We calculate the mean nearest-neighbour distance, maximum zone-centre phonon frequency without LO shift and band gap of 14 crystals that contain fluorine with r2SCAN, using VASP, and collect the results in the table below.

| crystal | structure | mean nearest-neighbour distance (Å) | max. phonon at Γ, no LO shift (cm⁻¹) | band gap (eV) |
|---|---|---|---|---|
| CaF2 | fluorite | 2.3605 | 327.12 | 8.0 |
| MgF2 | fluorite | 2.1234 | 416.45 | 7.4 |
| KCaF3 | cubic perovskite | 2.3934 | 455.23 | 7.1 |
| K2CaF4 | I4/mmm | 2.2978 | 482.96 | 6.7 |
| CsAsF6 | R-3m | 1.9300 | 692.22 | 6.5 |
| BaClF | P4/nmm | 2.8393 | 285.91 | 6.0 |
| YOF | R-3m | 2.3140 | 483.72 | 5.5 |
| RbBiF4 | R-3m | 2.3997 | 429.67 | 5.2 |
| InF3 | R-3c | 2.0825 | 593.28 | 5.1 |
| ScH2F | P4/mmm | 1.9574 | 1493.17 | 2.7 |
| BiCN2F | Cmcm | 1.6803 | 2047.46 | 1.8 |
| Y2PF3 | Cmmm | 2.2654 | 517.93 | 1.2 |
| AgF | rock salt | 2.4597 | 196.99 | 0.0 |
| Rb2VF6 | Fm-3m | 2.1097 | 603.63 | 0.0 |

At the top of the range for maximum zone-centre phonon frequency without LO shift stands BiCN2F with 2047.46 cm⁻¹. At the bottom stands AgF with 196.99 cm⁻¹. The table shows a tendency for maximum zone-centre phonon frequency without LO shift to fall where mean nearest-neighbour distance rises.

One departure is seen for YOF, whose mean nearest-neighbour distance of 2.3140 Å is larger than the 2.1234 Å of MgF2, while its maximum zone-centre phonon frequency without LO shift of 483.72 cm⁻¹ is higher than the 416.45 cm⁻¹ of MgF2. CsAsF6 and ScH2F have nearly the same mean nearest-neighbour distance (1.9300 Å and 1.9574 Å), but clearly different maximum zone-centre phonon frequencies without LO shift (692.22 cm⁻¹ and 1493.17 cm⁻¹).